For 13 crystals that contain titanium, the density, mean nearest-neighbour distance and degree of spin polarisation near the Fermi level were calculated with Quantum ESPRESSO 7.5 at the PBE level. The results are given in the table.

```
crystal    structure  density (g/cm³)  mean nearest-neighbour distance (Å)  degree of spin polarisation (%)
Zr2TiAl      Heusler            5.348                               2.9604                              1.5
TiCoGe         P-62m            7.208                               2.4689                             12.0
TiAl         WC type            3.720                               2.8568                             15.1
Ti2Mo2CN3       P3m1            7.026                               2.1600                             21.4
TiAlCoPt        Pmmm            9.707                               2.6233                             27.3
TiInAs2         P3m1            4.773                               2.5500                             48.3
LiTiPbH6       F-43m            4.266                               1.9324                             57.4
Ti2FeS4         C2/m            4.072                               2.3880                             64.9
TiAlP2         P-4m2            2.636                               2.4024                             66.6
TiIn3N4        Pm-3m            7.545                               2.3105                             87.8
Sr2TiRuO6       I4/m            5.708                               2.1049                             87.9
Ca2TiRuO6       I4/m            4.665                               2.0570                             95.6
TiCr3O6           R3            4.988                               1.9730                             97.4
```

A larger mean nearest-neighbour distance is, in most cases, accompanied by a lower degree of spin polarisation near the Fermi level. TiAlP2 goes against this: its mean nearest-neighbour distance is larger than that of Ti2Mo2CN3 (2.4024 Å against 2.1600 Å), yet its degree of spin polarisation near the Fermi level is higher (66.6 % against 21.4 %). The degree of spin polarisation near the Fermi level ranges from 1.5 % for Zr2TiAl to 97.4 % for TiCr3O6. For the 3 entries that contain oxygen, the degree of spin polarisation near the Fermi level averages 93.6 %. The remaining entries average 40.2 %. With PBE, volumes are generally obtained slightly too large, and densities correspondingly slightly too low.